Calculated values of density of states near the Fermi level and Fermi velocity for 9 crystals that contain oxygen follow. Method: SCAN, program: VASP. Before the calculations, each structure was relaxed using PBEsol. The mean atomic mass is derived from the composition alone, not from the calculations.

```
crystal,DOS within 0.2 eV of the Fermi level (states/eV per atom),mean Fermi velocity (×10⁵ m/s),mean atomic mass (u)
KGaSeO (Pmm2),0.159,3.9,50.9
YO (zinc blende),0.738,4.0,52.5
LiMoSO (R3m),0.348,5.0,37.7
SbO2 (fluorite),0.475,3.8,51.3
TiO (rock salt),0.591,5.9,31.9
MgCoO2 (P4/mmm),0.335,3.5,28.8
V2GeO (Cmmm),0.586,3.4,47.6
CuAuO2 (R-3m),0.433,3.6,73.1
CaCuTeO (Pmmm),0.347,4.7,61.8
```

Knowing the Fermi velocity of an entry says little about its density of states near the Fermi level in this table. The Fermi velocity is highest for TiO at 5.9 ×10⁵ m/s and lowest for V2GeO at 3.4 ×10⁵ m/s.